**Properties of crystals of space group Cmmm: degree of spin polarisation near the Fermi level and maximum atomic spin moment**

The following entries cover 11 crystals of space group Cmmm. Their degree of spin polarisation near the Fermi level and maximum atomic spin moment are calculated values, obtained with LDA in VASP 6.6.1. The crystal structures had previously been relaxed with PBE. Unlike the other columns, the mean atomic mass comes from the formula rather than from the calculations.

| crystal | degree of spin polarisation (%) | mean atomic mass (u) | max. spin moment of an atom (μB) |
|---|---|---|---|
| TiVO4 | 89.1 | 27.13 | 0.891 |
| CrCuF4 | 96.9 | 31.92 | 2.939 |
| NbVO4 | 81.5 | 34.64 | 1.486 |
| NbCrO4 | 81.5 | 34.82 | 2.687 |
| TiRuO4 | 33.8 | 35.49 | 0.668 |
| NbRuO4 | 35.8 | 43.00 | 0.608 |
| NbVS4 | 9.2 | 45.35 | 0.181 |
| TaVO4 | 90.8 | 49.31 | 1.679 |
| Fe3Co | 13.4 | 56.62 | 2.419 |
| TaMoO4 | 5.6 | 56.82 | 1.079 |
| TaMn | 24.8 | 117.94 | 0.450 |

On the whole, the degree of spin polarisation near the Fermi level is lower where the mean atomic mass is higher. One exception is TaVO4: its mean atomic mass of 49.31 u is higher than the 35.49 u of TiRuO4, but its degree of spin polarisation near the Fermi level, 90.8 %, is higher than that of TiRuO4, 33.8 %. Another exception concerns TaMn and NbVS4. Of the two, TaMn has the higher mean atomic mass, 117.94 u as opposed to 45.35 u, whereas its degree of spin polarisation near the Fermi level is higher: 24.8 % for TaMn and 9.2 % for NbVS4. No crystal in the table exceeds the degree of spin polarisation near the Fermi level of CrCuF4, which is 96.9 %, and none falls below that of TaMoO4, which is 5.6 %. NbCrO4 and TiRuO4 have almost the same mean atomic mass (34.82 u and 35.49 u), but their degrees of spin polarisation near the Fermi level differ clearly: 81.5 % against 33.8 %.